**Density of states near the Fermi level and volume per atom of crystals of space group C2/m**

Entries: 16 crystals of space group C2/m. For each, density of states near the Fermi level and volume per atom as calculated with PBE (VASP).

| crystal | DOS within 0.2 eV of the Fermi level (states/eV per atom) | volume per atom (Å³) |
|---|---|---|
| PtIr | 1.306 | 15.1 |
| Fe2Co2Ni | 0.937 | 11.3 |
| Sc5PN4 | 0.096 | 13.0 |
| MoAs2 | 0.376 | 17.2 |
| Si2Pb | 0.095 | 26.5 |
| CaZrPd4P4 | 0.345 | 16.3 |
| Pb2BiAsS6 | 0.568 | 25.1 |
| Li2Au3Sn | 0.277 | 17.8 |
| Al5Ni | 0.383 | 15.0 |
| MnFeB8 | 0.129 | 7.3 |
| HfW2Si6 | 0.220 | 14.6 |
| Sr2ZrP4C | 0.288 | 22.2 |
| AlCo | 0.691 | 12.1 |
| In2Au3Sb | 0.393 | 22.7 |
| CoCu2 | 0.992 | 11.7 |
| Ta4Nb2N3 | 0.382 | 13.5 |

The table gives no clear link between density of states near the Fermi level and volume per atom. Si2Pb has the largest volume per atom in the table, 26.5 Å³. MnFeB8 has the smallest, 7.3 Å³. Crystals that contain cobalt: 3, mean volume per atom 11.7 Å³. All others: mean 17.4 Å³.